## Table of elastic constant C12 and Young's modulus: crystals of space group P-3m1

Each row below is one of 8 crystals of space group P-3m1, with its elastic constant C12 and Young's modulus as calculated by the unnamed code using rVV10.

```
crystal   C12 (GPa)  Young's modulus (GPa)
MgH2O2        46.83                  96.34
ZrPt3S8       44.79                  61.36
CdGe2Cl6      19.44                  27.21
CdGe2Br6      16.99                  25.36
MgGe2Br6      16.42                  25.73
V2Pd3S8       14.92                  21.92
CdGe2I6       14.57                  24.04
SnPb2I6       10.83                  20.86
```

The Young's modulus spans from 20.86 GPa for SnPb2I6 up to 96.34 GPa for MgH2O2. Crystals with a higher Young's modulus tend to have a higher elastic constant C12 as well, though not in every case. The trend does not hold for MgGe2Br6 and CdGe2Br6. MgGe2Br6 has a higher Young's modulus than CdGe2Br6 (25.73 GPa and 25.36 GPa). Its elastic constant C12 of 16.42 GPa is still lower than the 16.99 GPa of CdGe2Br6.